# Computed Young's moduli for crystals that contain aluminium

I calculated the Young's moduli of 18 crystals that contain aluminium with PET-OMAD-S in UPET and list the results in the table below. The mean atomic mass is taken from the formula of each crystal and does not come from the computations.

| crystal | Young's modulus (GPa) | mean atomic mass (u) |
|---|---|---|
| AlGaIn2Sb4 (I-4) | 58.00 | 101.7 |
| Al2Ga2InSb4As (C2) | 65.85 | 87.0 |
| AlIn3Sb2N2 (Pmm2) | 29.78 | 80.4 |
| AlGa7Sb2As6 (R3) | 81.58 | 75.5 |
| AlGaIn8As4P6 (P1) | 76.55 | 75.0 |
| Al8Cu4AgIr3 (Cm) | 103.42 | 72.2 |
| Al3Ir (P-6m2) | 97.13 | 68.3 |
| Y2Al2SiGe (C2/m) | 144.30 | 55.4 |
| AlGaIn2S6 (P1) | 42.80 | 51.9 |
| Al2AsP (Pmmm) | 110.40 | 40.0 |
| Al3Ga3In2N8 (Pm) | 220.26 | 39.5 |
| Al2GaInN4 (Pm) | 232.49 | 36.8 |
| Al3Ni (P-6m2) | 97.76 | 34.9 |
| YSc2AlN4 (P1) | 282.51 | 32.7 |
| Sc2AlGa2N5 (I-4m2) | 173.62 | 32.6 |
| YAl6GaN8 (Pm) | 196.52 | 27.0 |
| Al4P3N (Amm2) | 124.09 | 26.9 |
| AlGaF6 (R-3) | 103.32 | 26.3 |

I find the highest Young's modulus for YSc2AlN4 and the lowest for AlIn3Sb2N2, at 282.51 GPa and 29.78 GPa respectively. As a rule, though not without exceptions, the crystals with a higher mean atomic mass are those whose Young's modulus is lower.

An exception is found for Al3Ga3In2N8 and AlGaF6: the mean atomic mass of Al3Ga3In2N8 is higher (39.5 u against 26.3 u), yet its Young's modulus is higher (220.26 GPa against 103.32 GPa). Although the mean atomic mass of YSc2AlN4 (32.7 u) is close to that of Sc2AlGa2N5 (32.6 u), their Young's moduli differ markedly, at 282.51 GPa and 173.62 GPa.